# Values of effective electron mass and effective hole mass for single layers

The table lists the effective electron mass and effective hole mass of 7 single layers, calculated with PBEsol in GPAW 26.7.0. All calculations use structures previously relaxed with r2SCAN.

| crystal | electron mass (mₑ) | hole mass (mₑ) |
|---|---|---|
| CdI2 | 0.695 | 0.904 |
| TiBr2 | 1.104 | 1.861 |
| ZnI2 | 0.486 | 0.467 |
| W2MoTe4Se2 | 0.416 | 0.469 |
| In4TeSeS2 | 0.203 | 0.295 |
| ScBiSb2Se6 | 0.210 | 0.988 |
| CdSn3O4 | 5.061 | 3.399 |

The effective electron mass ranges from 0.203 mₑ for In4TeSeS2 to 5.061 mₑ for CdSn3O4. A larger effective hole mass mostly goes with a larger effective electron mass in these crystals. The trend does not hold for ScBiSb2Se6 relative to ZnI2: effective hole mass 0.988 mₑ against 0.467 mₑ, effective electron mass 0.210 mₑ against 0.486 mₑ. The crystal with the larger effective hole mass thus has the smaller effective electron mass. Within the table, the 3 crystals that contain selenium show a mean effective electron mass of 0.276 mₑ, compared with 1.837 mₑ for those that do not.